### Reading a table of crystals that contain tantalum: Fermi velocity and density of states near the Fermi level

Consider the following 9 crystals that contain tantalum. Their Fermi velocity and density of states near the Fermi level were calculated using GPAW at the PBEsol level, and the results are given in the table. All geometries were taken from earlier relaxations with PBE. The mean atomic mass is not a result of the calculations. It follows directly from the chemical formula.

```
crystal           mean Fermi velocity (×10⁵ m/s)  mean atomic mass (u)  DOS within 0.2 eV of the Fermi level (states/eV per atom)
TaW3 (P2/m)                                7.523                183.12                                                       0.35
TaAs (WC type)                             3.844                127.94                                                       0.15
ZrTaGe2 (Pmmm)                             5.767                104.36                                                       0.52
TaC (WC type)                              3.632                 96.48                                                       0.84
TaCo2Cu (P4/mmm)                           1.721                 90.59                                                       0.66
TaSi2 (I4/mmm)                             7.385                 79.04                                                       0.28
TiTaAlCo (Pmmm)                            3.341                 78.68                                                       1.03
TaCrN2 (Imm2)                              2.558                 65.24                                                       0.58
TiTaN2 (Imm2)                              2.495                 64.21                                                       0.68
```

Crystals with a higher mean atomic mass tend, on the whole, to have a higher Fermi velocity as well. Compare TaAs with TaSi2. The mean atomic mass of TaAs is higher (127.94 u against 79.04 u), while its Fermi velocity is lower (3.844 ×10⁵ m/s against 7.385 ×10⁵ m/s).

A near match in mean atomic mass between TaSi2 and TiTaAlCo (79.04 u against 78.68 u) does not carry over to the Fermi velocity, which is 7.385 ×10⁵ m/s for TaSi2 and 3.341 ×10⁵ m/s for TiTaAlCo. Looking down the Fermi velocity column, the values run from 1.721 ×10⁵ m/s for TaCo2Cu up to 7.523 ×10⁵ m/s for TaW3.